For 6 crystals of space group C2/m, the Poisson's ratio and longitudinal speed of sound were calculated with SevenNet-0, using SevenNet 0.13.0, and are collected in the table that follows.

| crystal | Poisson's ratio | longitudinal speed of sound (km/s) |
|---|---|---|
| NaLi3H8Cl4O4 | 0.3051 | 4.694 |
| LaYCo4P4 | 0.3272 | 5.226 |
| Co2PdPt | 0.3362 | 4.609 |
| MgHfO3 | 0.3440 | 4.875 |
| ZrHf5N6 | 0.3480 | 5.642 |
| Y3ScGa2N6 | 0.3750 | 6.326 |

A higher Poisson's ratio is generally accompanied by a higher longitudinal speed of sound in this table. Consider, as a counterexample, Co2PdPt and NaLi3H8Cl4O4. The Poisson's ratio is 0.3362 for Co2PdPt and 0.3051 for NaLi3H8Cl4O4, whereas the longitudinal speed of sound is 4.609 km/s and 4.694 km/s, so the longitudinal speed of sound of Co2PdPt is lower despite its higher Poisson's ratio. Among these crystals, Y3ScGa2N6 has the highest Poisson's ratio and NaLi3H8Cl4O4 the lowest.